### Crystals that contain germanium, calculated elastic constant C13 and transverse speed of sound

The table below lists the elastic constant C13 and transverse speed of sound of 19 crystals that contain germanium, calculated at the LDA level with CP2K.

```
crystal      structure  C13 (GPa)  transverse speed of sound (km/s)
Cr3Ge2           P-6m2        126                              3.08
Zn2SiGeP4          I-4         67                              3.81
Ge3C              P3m1         54                              3.22
Si4GeSn          I-4m2         54                              3.80
GeSb2Te2Se2       R-3m         49                              2.22
ZnGeTe2           R-3m         47                              2.05
Si5Ge             P3m1         41                              4.66
Ge5Pb            I-4m2         40                              2.47
SiGe              R-3m         36                              3.90
GeSe               R3m         35                              2.49
Si3Ge2Sn          P3m1         33                              3.52
Si3Ge             P3m1         33                              4.42
Ge5Sn2C            R3m         33                              2.90
SiGe9              R3m         29                              3.30
SiGe          wurtzite         29                              3.91
Ge2Sn2TeSe3     P4/mmm          9                              2.45
Ge3Te2S         I4/mmm          8                              2.72
GeSnTeSe        P4/mmm          7                              2.43
GeSnTe2         P4/mmm          0                              2.42
```

The transverse speed of sound shows no clear dependence on the elastic constant C13 in these results. Splitting the table, the 6 crystals that contain tellurium give a mean elastic constant C13 of 20 GPa and the others 47 GPa. At the top of the range for elastic constant C13 is Cr3Ge2, with 126 GPa. At the bottom is GeSnTe2, with 0 GPa.